## Calculated values of band gaps: crystals of space group P31m

Listed here are 7 crystals of space group P31m together with their band gaps, as calculated in GPAW 26.7.0 at the PW91 level. These calculations start from structures that had already been relaxed with PBEsol. The mean atomic mass is not a calculated result but follows directly from the formula.

```
crystal,band gap (eV),mean atomic mass (u)
Al2Ga3InSb6,0.000,92.38
GaIn2Cu3Se3S3,0.000,68.59
Ga2InCu3Se3S3,0.000,64.83
AlIn5N6,0.330,57.09
Ga5InN6,1.503,45.62
AlGa9In2N12,1.538,43.84
Al5GaN6,3.835,24.06
```

The band gap and the mean atomic mass tend to move in opposite directions across the table. Crystals that contain nitrogen, of which there are 4, have a mean band gap of 1.801 eV. The rest average 0.000 eV.